## Table: density and volume per atom of crystals that contain barium

Listed below are the density and volume per atom of 9 crystals that contain barium, as calculated with optPBE-vdW in VASP 6.6.1. The column with the mean atomic mass needs no calculation, since the formula alone determines it.

| crystal | structure | mean atomic mass (u) | density (g/cm³) | volume per atom (Å³) |
|---|---|---|---|---|
| BaCuSn3 | I4mm | 111.4 | 6.62 | 27.956 |
| CsBaBr3 | Pnma | 102.0 | 4.04 | 41.868 |
| BaGa3Cu | I4mm | 82.0 | 6.12 | 22.266 |
| BaO | rock salt | 76.7 | 5.88 | 21.660 |
| Ba2LuRuO6 | Fm-3m | 64.7 | 7.36 | 14.600 |
| Ba2LaRuO6 | R-3 | 61.1 | 6.33 | 16.022 |
| Ba2ZrSnO6 | Fm-3m | 58.1 | 6.48 | 14.878 |
| Ba3SrCu4O8 | Cm | 55.1 | 5.56 | 16.461 |
| BaTiO3 | Amm2 | 46.6 | 5.79 | 13.373 |

On the whole, a larger volume per atom tends to come with a higher mean atomic mass. This does not hold for Ba3SrCu4O8 and Ba2LuRuO6. The volume per atom of Ba3SrCu4O8 is larger (16.461 Å³ against 14.600 Å³), but its mean atomic mass of 55.1 u is lower than the 64.7 u of Ba2LuRuO6. The 6 crystals that contain oxygen have a mean volume per atom of 16.166 Å³, while the others average 30.697 Å³. CsBaBr3 has the largest volume per atom of all entries (41.868 Å³), while BaTiO3 has the smallest (13.373 Å³).

A calculation of this kind doesn't tell us whether a crystal can be made. Some of the crystals listed here exist only on paper.